These are calculated values, not measured ones: distance to the site's neighbours, change in volume per atom and maximum gap near the Fermi level for 15 tin-doped crystals, computed with PBEsol using VASP.

```
crystal     crystal structure                                                                defect  mean distance to neighbours (Å)  change in volume (%)  max. gap near the Fermi level (eV)
Ba2SiO4                  Pnma                                            Sn-doped, cell of 28 atoms                            1.948                   5.2                               3.413
AlGaCu2O4               P-3m1                                            Sn-doped, cell of 32 atoms                            2.081                   4.1                               0.639
MoPO5                    P4/n                                            Sn-doped, cell of 28 atoms                            1.931                   3.4                               2.294
BAs               zinc blende                                            Sn-doped, cell of 54 atoms                            2.431                   3.3                               0.945
Ga2B3N5                    Cm                                            Sn-doped, cell of 30 atoms                            2.052                   3.1                               2.161
ScAl4InN6                  Cm                                            Sn-doped, cell of 36 atoms                            2.076                   3.1                               2.490
K3Li3AsP                  R3m                                            Sn-doped, cell of 32 atoms                            2.713                   3.0                               0.440
Al5GaSb6                   Pm                                            Sn-doped, cell of 24 atoms                            2.852                   2.2                               0.248
Si7Ge                    P3m1                                            Sn-doped, cell of 32 atoms                            2.507                   1.5                               0.204
AlGaIn2O6               P-6m2                                            Sn-doped, cell of 30 atoms                            2.118                   1.2                               1.542
AlGa3In2N6                 Cm                                            Sn-doped, cell of 24 atoms                            2.094                   1.0                               0.875
GaAlAs2                  P3m1  Sn-doped, −0.8% biaxial strain in the (0001) plane, cell of 36 atoms                            2.609                   0.9                               0.682
B3Sb2P                   P3m1    Sn-doped, +1% biaxial strain in the (0001) plane, cell of 24 atoms                            2.250                   0.5                               0.270
Na3SbO4                 P-43n                                            Sn-doped, cell of 32 atoms                            1.972                   0.3                               2.165
AlSb              zinc blende                                            Sn-doped, cell of 32 atoms                            2.638                   0.0                               1.015
```

The maximum gap near the Fermi level and the distance to the site's neighbours tend to move in opposite directions in this table. Sn-doped AlSb has a larger maximum gap near the Fermi level than Sn-doped AlGaCu2O4 (1.015 eV vs. 0.639 eV), yet the distance to the site's neighbours of Sn-doped AlSb is larger: 2.638 Å vs. 2.081 Å. A further exception is Sn-doped K3Li3AsP compared with Sn-doped Si7Ge. Its maximum gap near the Fermi level is larger (0.440 eV vs. 0.204 eV), while its distance to the site's neighbours is larger (2.713 Å vs. 2.507 Å). The mean maximum gap near the Fermi level is 2.011 eV among the 5 crystals that contain oxygen and 0.933 eV among the others.